Calculated values (LDA, VASP) of the refractive indices are tabulated for 9 crystals that contain fluorine. Prior to these calculations, all structures had been relaxed with PBE. Mean atomic masses are taken from the formulas, not from the calculations.

```
crystal           long-wavelength refractive index  mean atomic mass (u)
NaF (rock salt)                              1.375                    21
Na3LiF4 (Pm-3m)                              1.387                    19
NaLi3F4 (Pm-3m)                              1.420                    15
LiF (rock salt)                              1.443                    13
YSc2F9 (P-3m1)                               1.468                    29
ScF3 (ReO3 type)                             1.504                    25
CsTlSnF6 (P3m1)                              1.522                    63
Ba3CaF8 (Pm-3m)                              1.537                    50
CaClF (P4/nmm)                               1.764                    32
```

The refractive index of CaClF, 1.764, is the highest refractive index in the table. At the other end stands NaF with 1.375. A tendency is seen for the mean atomic mass to be higher in crystals whose refractive index is higher.

LiF and NaF run against this. LiF has the higher refractive index (1.443 against 1.375), but its mean atomic mass, 13 u, is lower than the 21 u of NaF. A mean refractive index of 1.394 is found for the 3 crystals that contain sodium, against 1.540 for the rest.